**Table of change in volume per atom and distance to the site's neighbours for rhodium-doped crystals**

Below are 10 rhodium-doped crystals with their change in volume per atom and distance to the site's neighbours. The values come from calculations with r2SCAN+D3(BJ), run in the unnamed plane-wave code.

```
crystal,crystal structure,defect,change in volume (%),mean distance to neighbours (Å)
RuSi,P2_13,"Rh-doped, cell of 32 atoms",0.04,2.683
InSe,R3m,"Rh-doped, cell of 28 atoms",-5.08,2.587
GaSb,zinc blende,"Rh-doped, cell of 32 atoms",-0.58,2.553
MoSe2,P6_3/mmc,"Rh-doped, cell of 24 atoms",0.53,2.539
SnSe2,CdI2 type,"Rh-doped, cell of 27 atoms",-4.16,2.508
HfS2,CdI2 type,"Rh-doped, cell of 27 atoms",-3.66,2.440
WS2,P6_3/mmc,"Rh-doped, cell of 24 atoms",0.62,2.431
SnS2,R-3m,"Rh-doped, cell of 36 atoms",-2.65,2.389
VPt3S8,P-3m1,"Rh-doped, cell of 36 atoms",-2.88,2.356
TiO2,P4_2/mnm,"Rh-doped, cell of 48 atoms",0.20,1.981
```

The largest value of the distance to the site's neighbours is 2.683 Å, for Rh-doped RuSi. The smallest is 1.981 Å, for Rh-doped TiO2. The change in volume per atom varies without a clear pattern as the distance to the site's neighbours changes.